Calculated lattice parameter b, density and volume per atom of crystals of space group Ama2

For this exercise we take 6 crystals of space group Ama2 and tabulate their lattice parameter b, density and volume per atom. Every value was calculated with PET-MAD-S 1.6+D3(BJ), using UPET.

```
crystal,b (Å),density (g/cm³),volume per atom (Å³)
CrO3,8.246,3.0,13.880
MgAg2GeS4,8.102,4.2,22.013
Ga2HgS4,7.732,4.9,22.495
MgAg2GeTe4,9.030,5.4,31.354
MgAg2SnTe4,9.148,5.5,32.995
GaInHgTe4,8.680,6.3,33.474
```

Looking down the volume per atom column, the values run from 13.880 Å³ for CrO3 up to 33.474 Å³ for GaInHgTe4. Without a single exception, each crystal occupies the same position whether the table is ordered by volume per atom or by density. Taking the 3 crystals that contain tellurium on their own, we find a mean volume per atom of 32.608 Å³. For the remainder the mean is 19.463 Å³.